### Calculated minimum optical phonon frequency and volume per atom for crystals of space group P4mm

Below you'll find minimum optical phonon frequency and volume per atom of 10 crystals of space group P4mm, as calculated with PET-OMAD-S in UPET 0.3.1.

```
crystal     min. optical phonon at Γ (cm⁻¹)  volume per atom (Å³)
Y2ScAlN4                               -254                12.349
CrSO6                                  -245                13.205
WMoO6                                  -165                13.940
Ge2Sn2SeS                               -83                21.941
WMoSe6                                  -65                32.089
Zr2HgN2                                 -38                18.987
Zn2PbSbP                                 25                24.571
W3MoSi5Ge3                               77                13.925
Hf3TiCN3                                104                11.153
Ti2CuRu                                 151                14.045
```

In this table, minimum optical phonon frequency and volume per atom don't appear to be related in any clear way. For Hf3TiCN3 the volume per atom is 11.153 Å³, the smallest in the set, whereas WMoSe6 reaches 32.089 Å³, the largest.

A negative entry in the phonon table is how an imaginary frequency is usually listed, and an imaginary mode means the structure is not stable in this form.